## Crystals of the WC type: density of states near the Fermi level, lattice parameter a and Fermi velocity

This table collects calculated density of states near the Fermi level, lattice parameter a and Fermi velocity for 8 crystals of the WC type, obtained with OFR2 in VASP.

| crystal | DOS within 0.2 eV of the Fermi level (states/eV per atom) | a (Å) | mean Fermi velocity (×10⁵ m/s) |
|---|---|---|---|
| YTe | 1.35 | 4.063 | 2.7 |
| ZrTe | 0.15 | 3.766 | 2.7 |
| TiN | 0.52 | 2.881 | 2.9 |
| TaC | 0.84 | 3.041 | 3.7 |
| InN | 0.17 | 3.222 | 3.8 |
| IrRu | 0.89 | 2.717 | 5.5 |
| MoN | 0.55 | 2.857 | 6.2 |
| WN | 0.51 | 2.853 | 7.1 |

Among these crystals, the lattice parameter a is largest for YTe (4.063 Å) and smallest for IrRu (2.717 Å). The Fermi velocity and the lattice parameter a tend to move in opposite directions: a higher Fermi velocity usually goes with a smaller lattice parameter a. The tendency does not hold for InN and TiN. Although the Fermi velocity of InN is higher (3.8 ×10⁵ m/s against 2.9 ×10⁵ m/s), its lattice parameter a is larger (3.222 Å against 2.881 Å). Taking the 4 crystals that contain nitrogen separately, their mean lattice parameter a is 2.953 Å, compared with 3.397 Å for the remaining crystals.